Computed change in volume per atom and maximum atomic spin moment for a set of cadmium-doped crystals

The table contains 20 cadmium-doped crystals. For each crystal it shows the change in volume per atom and maximum atomic spin moment, calculated with r2SCAN+rVV10 in the unnamed plane-wave code.

```
crystal	crystal structure	defect	change in volume (%)	max. spin moment of an atom (μB)
SrBi2O4	C2/m	Cd-doped, cell of 28 atoms	-0.781	0.6
SnS2	P6_3mc	Cd-doped, cell of 54 atoms	-0.432	0.2
LiAuF6	R-3	Cd-doped, cell of 32 atoms	0.487	0.4
InAlN2	P3m1	Cd-doped, +1.5% biaxial strain in the (0001) plane, cell of 36 atoms	0.517	0.2
MoO3	P2_1/m	Cd-doped, cell of 32 atoms	0.805	1.6
LiTaO3	R3c	Cd-doped, cell of 40 atoms	1.280	0.3
Cs2YAgF6	Fm-3m	Cd-doped, cell of 40 atoms	1.406	0.2
LiCl	Immm	Cd-doped, +1.5% biaxial strain in the (110) plane, cell of 54 atoms	1.585	0.3
GaFe3	Cu3Au type	Cd-doped, cell of 32 atoms	1.649	2.6
AlFeCo2	Heusler	Cd-doped, cell of 32 atoms	1.788	3.0
Zn2GaNO2	Cmc2_1	Cd-doped, cell of 36 atoms	2.038	0.3
ZnAl2O4	spinel	Cd-doped, cell of 56 atoms	2.048	0.1
Fe	fcc	Cd-doped, cell of 27 atoms	2.124	2.9
Si2N2O	Cmc2_1	Cd-doped, cell of 40 atoms	2.269	0.5
YGaO3	P6_3cm	Cd-doped, cell of 30 atoms	2.560	0.2
SrLiTiH6	F-43m	Cd-doped, cell of 36 atoms	2.660	0.7
AlBN2	Pmc2_1	Cd-doped, cell of 32 atoms	2.689	0.2
YAlO3	Pnma	Cd-doped, cell of 40 atoms	4.191	0.2
Li2O	Pnma	Cd-doped, cell of 48 atoms	6.710	0.2
ScVO4	I4_1/a	Cd-doped, cell of 24 atoms	11.169	0.7
```

For these crystals, the change in volume per atom and the maximum atomic spin moment are not related in any obvious way. Among these crystals, the change in volume per atom ranges from −0.781 % for Cd-doped SrBi2O4 to 11.169 % for Cd-doped ScVO4.